Here we look at 6 crystals of space group P-3m1 that contain rhodium. For each one, the formation energy, density of states near the Fermi level, mean nearest-neighbour distance and density were computed with r2SCAN, using the unnamed code, and the results are collected in the table.

| crystal | formation energy (eV/atom) | DOS within 0.2 eV of the Fermi level (states/eV per atom) | mean nearest-neighbour distance (Å) | density (g/cm³) |
|---|---|---|---|---|
| AuRhSn2 | -0.34 | 0.42 | 2.7113 | 10.8 |
| Al3Ni2Rh | -0.80 | 0.54 | 2.5050 | 6.8 |
| Al3Rh2 | -0.89 | 0.55 | 2.4997 | 6.2 |
| Al3NiRh2 | -0.95 | 0.61 | 2.5300 | 7.5 |
| In3Rh2 | -0.46 | 0.62 | 2.7232 | 9.5 |
| RhRu | -0.01 | 0.99 | 2.6210 | 12.4 |

As a rough rule, crystals with a higher formation energy also tend to have a higher density. The trend breaks for Al3Ni2Rh and Al3NiRh2: Al3Ni2Rh has a higher formation energy (-0.80 eV/atom, against -0.95 eV/atom for Al3NiRh2), but the density of Al3Ni2Rh is lower, at 6.8 g/cm³ against 7.5 g/cm³.

Of all the crystals listed, RhRu has the highest formation energy and Al3NiRh2 the lowest formation energy, with -0.01 eV/atom and -0.95 eV/atom. If we take only the crystals that contain aluminium, there are 3 of them, and their mean formation energy is -0.88 eV/atom. The remaining ones come to -0.27 eV/atom.